The table below lists the minimum optical phonon frequency and lattice parameter a of 8 crystals of space group Pm-3m. All values were calculated with SevenNet-l3i5 in SevenNet 0.13.0.

| crystal | min. optical phonon at Γ (cm⁻¹) | a (Å) |
|---|---|---|
| W3SnC | -50.17 | 4.24 |
| V4CN3 | -140.31 | 4.13 |
| V8CoNi3 | -98.02 | 5.53 |
| LaHo3N4 | 78.03 | 5.00 |
| Ta4CN3 | -66.16 | 4.43 |
| Nb4CN3 | -49.47 | 4.46 |
| MgZn3Se4 | -67.83 | 5.41 |
| La3InN | 45.92 | 5.14 |

The crystal with the highest minimum optical phonon frequency is LaHo3N4 (78.03 cm⁻¹), and the one with the lowest minimum optical phonon frequency is V4CN3 (-140.31 cm⁻¹). In this table, the minimum optical phonon frequency and the lattice parameter a do not seem to be related in any clear way. We might expect a steady trend when one element moves down its group. In V4CN3 -140.31 cm⁻¹, Nb4CN3 -49.47 cm⁻¹, Ta4CN3 -66.16 cm⁻¹, however, the minimum optical phonon frequency goes up at some steps and down at others. If we pick out the 4 crystals that contain carbon, their mean minimum optical phonon frequency comes to -76.53 cm⁻¹. The others have a mean minimum optical phonon frequency of -10.47 cm⁻¹. Some frequencies in the table are listed as negative. This is the usual way to show an imaginary frequency, and it means the structure in this form is not stable.